## Results for crystals that contain antimony: mean nearest-neighbour distance, elastic constant C33 and Poisson's ratio

Entries: 10 crystals that contain antimony. Columns: mean nearest-neighbour distance, elastic constant C33 and Poisson's ratio, as calculated with SevenNet-l3i5 in SevenNet 0.13.0.

| crystal | structure | mean nearest-neighbour distance (Å) | C33 (GPa) | Poisson's ratio |
|---|---|---|---|---|
| Ba2AlSbO6 | P4/mmm | 2.158 | 203.6 | 0.2098 |
| Ga5SbAs3P | R3m | 2.468 | 104.5 | 0.2929 |
| Ga6InSb5P2 | R3m | 2.562 | 81.3 | 0.3005 |
| In5SbAs3P | R3m | 2.672 | 81.7 | 0.3029 |
| Na2Pb6BiSbO12 | R-3 | 2.210 | 147.7 | 0.3539 |
| YCd4SbO4 | P4/mmm | 2.358 | 88.0 | 0.3614 |
| In2SbP | R-3m | 2.855 | 77.3 | 0.3643 |
| GaTlSb2 | P-4m2 | 2.772 | 47.3 | 0.3672 |
| AlTlSb2 | P-4m2 | 2.766 | 46.5 | 0.3698 |
| GaInSb2 | R-3m | 2.936 | 63.5 | 0.3750 |

Where the Poisson's ratio is higher, the elastic constant C33 is lower in most cases. Na2Pb6BiSbO12 and Ga6InSb5P2 run against this: Na2Pb6BiSbO12 has the higher Poisson's ratio (0.3539 against 0.3005), yet its elastic constant C33 is higher, 147.7 GPa against 81.3 GPa.